For 12 crystals that contain bismuth, density, density of states near the Fermi level and volume per atom were calculated with PBE, using the unnamed code. The results are tabulated below.

| crystal | structure | density (g/cm³) | DOS within 0.2 eV of the Fermi level (states/eV per atom) | volume per atom (Å³) |
|---|---|---|---|---|
| FeRuBi2O6 | R3 | 8.683 | 0.7 | 12.8 |
| LaNi2SiBi | I4mm | 8.362 | 0.6 | 19.6 |
| Zr3Mn3Bi2 | R32 | 8.945 | 1.1 | 19.9 |
| NiBi | NiAs type | 11.173 | 0.7 | 19.9 |
| InAg6Bi | Pmm2 | 10.053 | 0.3 | 20.0 |
| Ag6SnBi | Pmm2 | 9.983 | 0.3 | 20.3 |
| TaNb3Bi2As2 | Cm | 10.462 | 0.3 | 20.4 |
| WBiAs | Pmn2_1 | 11.303 | 0.5 | 22.9 |
| Cu3Sn2Bi3 | P4mm | 9.462 | 0.5 | 23.1 |
| LuPtBi | half-Heusler | 12.903 | 0.1 | 24.8 |
| PtBi2 | P31m | 12.494 | 0.4 | 27.2 |
| PtBi2 | CdI2 type | 11.984 | 0.6 | 28.3 |

Of all entries, PtBi2 (CdI2 type) shows the largest volume per atom (28.3 Å³) and FeRuBi2O6 the smallest (12.8 Å³). Crystals with a higher density mostly have a larger volume per atom as well. Compare NiBi and Cu3Sn2Bi3: density is 11.173 g/cm³ and 9.462 g/cm³, volume per atom is 19.9 Å³ and 23.1 Å³. So NiBi has the higher density but the smaller volume per atom. Comparing LuPtBi with PtBi2 (CdI2 type) gives a further exception. With 12.903 g/cm³, the density of LuPtBi is higher than the 11.984 g/cm³ of PtBi2 (CdI2 type), but the volume per atom of LuPtBi is smaller: 24.8 Å³ versus 28.3 Å³. For reference: density equals mean atomic mass over volume per atom. Mass in u over volume in Å³, times 1.6605, yields g/cm³. The 3 crystals that contain platinum have a mean volume per atom of 26.8 Å³. The others average 19.9 Å³. Volumes calculated with PBE are usually a little larger than measured ones, so densities end up a little too low.